Here we have 8 crystals of space group P-43m. For each one, the band gap and lattice parameter a were calculated with MS-PBEl in VASP 6.6.1.

| crystal | band gap (eV) | a (Å) |
|---|---|---|
| ZnCd3Te4 | 0.95 | 6.4638 |
| In7Au4Pd | 0.00 | 6.4797 |
| In7Au4Sn | 0.00 | 6.5653 |
| In7CuAu4 | 0.00 | 6.4595 |
| ZnCd3Se4 | 0.98 | 6.0629 |
| Ga4SbP3 | 0.69 | 5.6563 |
| In7Au4Sb | 0.00 | 6.5922 |
| ZnCd3S4 | 1.63 | 5.8058 |

Put the band gap next to the lattice parameter a. Where the band gap is larger, the lattice parameter a is mostly smaller. Not every pair follows this. For ZnCd3Se4, the band gap is 0.98 eV, above the 0.69 eV of Ga4SbP3. But the lattice parameter a of ZnCd3Se4 is 6.0629 Å, which is larger than the 5.6563 Å of Ga4SbP3. Go down a group with one element: ZnCd3S4 1.63 eV, ZnCd3Se4 0.98 eV, ZnCd3Te4 0.95 eV. The band gap falls steadily along the way.